## Calculated maximum zone-centre phonon frequency without LO shift and static permittivity of crystals of the CsCl type

The following table gives 7 crystals of the CsCl type together with their maximum zone-centre phonon frequency without LO shift and static permittivity, as obtained from PBE+D3(BJ) calculations run in VASP 6.6.1. The mean atomic mass was not obtained from the calculations but simply worked out from each formula.

| crystal | mean atomic mass (u) | max. phonon at Γ, no LO shift (cm⁻¹) | static relative permittivity |
|---|---|---|---|
| CsH | 67.0 | 338.9 | 15 |
| CsCl | 84.2 | 90.0 | 8 |
| CsF | 76.0 | 78.4 | 21 |
| CsI | 129.9 | 58.1 | 7 |
| KBr | 59.5 | 95.2 | 8 |
| CsBr | 106.4 | 67.2 | 8 |
| RbBr | 82.7 | 77.1 | 7 |

Crystals with a higher maximum zone-centre phonon frequency without LO shift tend to have a lower mean atomic mass, although the trend is not strict. Look at CsH and KBr to see that the rule is not strict: CsH has a higher maximum zone-centre phonon frequency without LO shift (338.9 cm⁻¹ against 95.2 cm⁻¹), but a higher mean atomic mass (67.0 u against 59.5 u).